# Electron affinity, minimum direct gap, ionisation energy and mean nearest-neighbour distance computed for single layers

The electron affinity, minimum direct gap, ionisation energy and mean nearest-neighbour distance given below for 8 single layers come from calculations with r2SCAN+SOC in the unnamed plane-wave code.

| crystal | electron affinity (eV) | minimum direct gap (eV) | ionisation energy (eV) | mean nearest-neighbour distance (Å) |
|---|---|---|---|---|
| Bi2Te3 | 5.140 | 0.521 | 5.5 | 3.115 |
| NbReS4 | 4.690 | 1.381 | 5.9 | 2.402 |
| WMoSe4 | 3.892 | 1.387 | 5.3 | 2.530 |
| HfSe2 | 5.457 | 1.464 | 6.6 | 2.694 |
| MoO2 | 5.864 | 1.929 | 6.9 | 2.026 |
| WO2 | 5.062 | 1.939 | 6.6 | 2.035 |
| Cu2SO4 | 3.031 | 2.699 | 5.4 | 1.586 |
| GeF4 | 5.538 | 5.996 | 11.2 | 1.768 |

There is a general tendency for the mean nearest-neighbour distance to be smaller where the minimum direct gap is larger. HfSe2 and NbReS4 go against this tendency: with a minimum direct gap of 1.464 eV, HfSe2 exceeds NbReS4 (1.381 eV) in this respect, yet its mean nearest-neighbour distance, 2.694 Å, is larger than that of NbReS4, 2.402 Å. The largest minimum direct gap in the table belongs to GeF4, at 5.996 eV, while Bi2Te3 has the smallest, at 0.521 eV.